We calculated the longitudinal speed of sound and minimum direct gap of 12 crystals that contain beryllium with PBEsol, using VASP 6.6.1, and collected the results in the table below.

| crystal | structure | longitudinal speed of sound (km/s) | minimum direct gap (eV) |
|---|---|---|---|
| Be3HgSeS3 | P3m1 | 5.258 | 1.14 |
| MgBeCd2Te4 | P3m1 | 3.468 | 1.22 |
| BeMoO4 | I-4 | 7.090 | 4.24 |
| ZnBeGeSnP4 | I-4 | 5.986 | 1.14 |
| K4BeSb2 | R-3m | 2.956 | 1.07 |
| BeMoO4 | F-43m | 7.143 | 4.24 |
| Zn2BeSeS2 | Imm2 | 5.581 | 2.55 |
| ZnBeS2 | P3m1 | 6.477 | 3.15 |
| ZnBe3SeS3 | R3m | 6.658 | 2.61 |
| Be4CdSe3S2 | I-4m2 | 5.620 | 2.04 |
| BeAl2SiAs4 | I-42m | 5.958 | 1.05 |
| Be3Cd3SeS5 | P3m1 | 4.987 | 1.61 |

For the longitudinal speed of sound, the range runs from 2.956 km/s for K4BeSb2 up to 7.143 km/s for BeMoO4 (F-43m). Crystals with a larger minimum direct gap tend to have a higher longitudinal speed of sound as well, though not in every case.

The trend does not hold for MgBeCd2Te4 and BeAl2SiAs4. The minimum direct gap is 1.22 eV for MgBeCd2Te4 and 1.05 eV for BeAl2SiAs4, while the longitudinal speed of sound is 3.468 km/s for MgBeCd2Te4, which is lower than the 5.958 km/s of BeAl2SiAs4. The mean longitudinal speed of sound is 4.692 km/s for the group of 3 crystals that contain cadmium, against 5.901 km/s outside that group.